Band gap and effective electron mass of crystals of space group Imm2

This table gathers calculated band gap and effective electron mass for 10 crystals of space group Imm2. The calculations were done in GPAW with PBE.

| crystal | band gap (eV) | electron mass (mₑ) |
|---|---|---|
| Si7Ge3 | 0.52 | 0.256 |
| Zn2CdTe3 | 0.83 | 0.068 |
| Al5Sb2As3 | 0.85 | 0.350 |
| Zn3TeSe2 | 0.93 | 0.084 |
| Na2Sb2SeO3 | 1.06 | 0.773 |
| YScInN3 | 1.21 | 0.406 |
| Mg2Zn2SiSnO8 | 1.80 | 0.272 |
| HfAl2PbO6 | 2.95 | 1.140 |
| BaSrZr2O6 | 3.47 | 0.664 |
| Na3LiBrCl3 | 4.44 | 0.473 |

The band gap spans from 0.52 eV for Si7Ge3 to 4.44 eV for Na3LiBrCl3. On the whole, the band gap goes up with the effective electron mass: where the effective electron mass is larger, the band gap tends to be larger too. Na2Sb2SeO3 and Mg2Zn2SiSnO8 go against this. Although Na2Sb2SeO3 has the larger effective electron mass of the two, 0.773 mₑ against 0.272 mₑ, its band gap is smaller, 1.06 eV against 1.80 eV.